Calculations with LDA in CP2K supply the mean nearest-neighbour distance, maximum atomic spin moment and density of 7 crystals that contain iron, which the following table sets side by side. The mean atomic mass does not come from the calculations. It follows directly from the chemical formula.

| crystal | structure | mean nearest-neighbour distance (Å) | mean atomic mass (u) | max. spin moment of an atom (μB) | density (g/cm³) |
|---|---|---|---|---|---|
| FeB | Pnma | 1.935 | 33.3 | 1.2 | 7.3 |
| FeTe2 | P-3m1 | 2.555 | 103.7 | 1.4 | 7.7 |
| FeSb | NiAs type | 2.526 | 88.8 | 1.5 | 8.9 |
| FeSe | Cmme | 2.308 | 67.4 | 1.6 | 6.3 |
| Fe3Si | Fm-3m | 2.377 | 48.9 | 2.6 | 7.9 |
| Fe5Co2Ni3 | P2/m | 2.451 | 57.3 | 2.6 | 9.0 |
| ScFeSb2O6 | R3m | 1.967 | 44.0 | 4.1 | 5.5 |

Crystals with a larger mean nearest-neighbour distance mostly have a higher mean atomic mass as well. With a mean nearest-neighbour distance of 2.377 Å, Fe3Si outranks FeSe at 2.308 Å. Its mean atomic mass, however, comes out lower: 48.9 u for Fe3Si against 67.4 u for FeSe.